Crystals of three elements compared by shear modulus and volume per atom

The table lists the shear modulus and volume per atom of 13 crystals of three elements, calculated with PET-MAD-S 1.6 in UPET.

| crystal | structure | shear modulus (GPa) | volume per atom (Å³) |
|---|---|---|---|
| Ca2BiCl | P3m1 | 5 | 34.967 |
| GePb5C2 | R3m | 7 | 25.859 |
| Cs3KF4 | Pm-3m | 12 | 25.575 |
| La3Pt3Sb4 | I-43d | 31 | 25.165 |
| ScAuGe | half-Heusler | 38 | 20.282 |
| HfNbGa6 | C2/m | 76 | 16.209 |
| ZrWO4 | Pc | 82 | 11.052 |
| Th3YN4 | Pm-3m | 82 | 16.418 |
| TiSO4 | Cmmm | 83 | 10.018 |
| B4SbAs3 | P-43m | 108 | 14.786 |
| Zr2W3N5 | P-6m2 | 151 | 10.939 |
| SiCN2 | Pmn2_1 | 156 | 8.911 |
| B4P3N | P-43m | 175 | 10.175 |

The smallest volume per atom belongs to SiCN2 (8.911 Å³), the largest volume per atom to Ca2BiCl (34.967 Å³). When we move to crystals whose shear modulus is higher, the volume per atom mostly becomes smaller.

Compare Zr2W3N5 with TiSO4: the shear modulus is 151 GPa for Zr2W3N5 and 83 GPa for TiSO4, while the volume per atom is 10.939 Å³ and 10.018 Å³. So the crystal with the higher shear modulus here has the larger volume per atom. Crystals that contain nitrogen, 4 in this table, reach a mean volume per atom of 11.611 Å³, while the others average 20.435 Å³.